**Fermi velocity and density of states near the Fermi level for a set of crystals of space group P4/mmm**

Calculated Fermi velocity and density of states near the Fermi level are given for 13 crystals of space group P4/mmm. The calculations used WC and were run in FLEUR MaX-R8.1. The calculations were performed on structures previously relaxed with PBEsol. The mean atomic mass requires no calculation beyond the formula of each crystal.

```
crystal  mean Fermi velocity (×10⁵ m/s)  mean atomic mass (u)  DOS within 0.2 eV of the Fermi level (states/eV per atom)
LiPb                               13.4                107.07                                                       0.34
InAg2Sn                            11.6                112.32                                                       0.33
NbW3                                7.9                161.11                                                       0.38
Hg2SeS                              6.1                128.05                                                       0.46
Ta3Nb                               5.2                158.94                                                       1.40
TiAlC2                              4.3                 24.72                                                       0.52
TiAl2Ag                             4.0                 52.43                                                       0.55
TaCoRu2                             4.0                110.51                                                       1.09
Co2SiGe                             3.7                 54.65                                                       0.57
CoCuW2                              3.6                122.54                                                       0.87
FeAuPt2                             3.1                160.74                                                       0.95
NiCu                                2.9                 61.12                                                       0.94
Co3Cu                               2.9                 60.09                                                       1.09
```

The mean Fermi velocity is 3.1 ×10⁵ m/s over the 3 crystals that contain copper and 6.3 ×10⁵ m/s over all other entries. There is a tendency for the Fermi velocity to be lower in crystals whose density of states near the Fermi level is higher, with some exceptions. A counterexample is Ta3Nb against CoCuW2: its density of states near the Fermi level is higher (1.40 states/eV per atom against 0.87 states/eV per atom), but its Fermi velocity of 5.2 ×10⁵ m/s is higher than the 3.6 ×10⁵ m/s of CoCuW2.